Mean nearest-neighbour distance and elastic constant C13 of crystals that contain carbon

Table of mean nearest-neighbour distance and elastic constant C13, calculated with LDA in the unnamed plane-wave code, covering 12 crystals that contain carbon.

| crystal | structure | mean nearest-neighbour distance (Å) | C13 (GPa) |
|---|---|---|---|
| TiSiC2 | P3m1 | 1.92 | 115.5 |
| Rb2PdC2 | P-3m1 | 2.12 | 12.3 |
| TaC | P-62m | 2.14 | 233.7 |
| Tl4C3 | R-3m | 2.28 | 46.4 |
| Cs2PdC2 | P-3m1 | 2.18 | 12.4 |
| ZnCo6GeC2 | P4/mmm | 1.97 | 163.3 |
| YTaC2 | R-3m | 2.28 | 137.7 |
| K2PdC2 | P-3m1 | 2.06 | 13.3 |
| WMo2C3 | P-6m2 | 2.17 | 194.4 |
| MoSiC2 | P6_3mc | 1.91 | 130.0 |
| Na2PdC2 | P-3m1 | 1.92 | 19.5 |
| Sc4C3 | R-3m | 2.16 | 96.6 |

In this table the mean nearest-neighbour distance and the elastic constant C13 show no clear relation.